This table holds mean nearest-neighbour distance and density for 14 crystals of space group Cmmm. The values come from PBEsol calculations run in the unnamed code. The mean atomic mass is fixed by the chemical formula rather than computed.

```
crystal      mean atomic mass (u)  mean nearest-neighbour distance (Å)  density (g/cm³)
Al3Fe4Ni                    45.38                                2.415              6.8
CdCo6Hg2Si3                 79.29                                2.432             10.6
Ti6Co2NiW3                  84.61                                2.608              9.9
BaCaO4                      40.23                                1.847              4.7
Sr2Cu3O5                    44.59                                2.038              5.7
NbRu                        96.99                                2.692             10.4
AuBiF4                      80.32                                2.281              6.9
LuWO4                       70.47                                1.988              9.4
ZrNb                        92.06                                2.921              7.9
Al3FeNi4                    46.45                                2.450              6.7
TaNbAl10Pt4                 82.75                                2.612              9.1
AlMoO4                      31.15                                1.896              5.3
LuGaB4                      47.99                                1.952              8.0
Fe4TeSeO12                  34.55                                1.875              6.0
```

The mean nearest-neighbour distance and the mean atomic mass tend to rise together: a larger mean nearest-neighbour distance usually comes with a higher mean atomic mass. The tendency does not hold for Al3Fe4Ni and LuWO4. The mean nearest-neighbour distance of Al3Fe4Ni is larger, at 2.415 Å against 1.988 Å, but its mean atomic mass is lower: 45.38 u against 70.47 u. The mean nearest-neighbour distance hardly differs between Al3Fe4Ni and CdCo6Hg2Si3, at 2.415 Å and 2.432 Å, while the mean atomic mass is 45.38 u for Al3Fe4Ni and 79.29 u for CdCo6Hg2Si3. No crystal here exceeds the mean nearest-neighbour distance of ZrNb, which is 2.921 Å, and none falls below that of BaCaO4, which is 1.847 Å.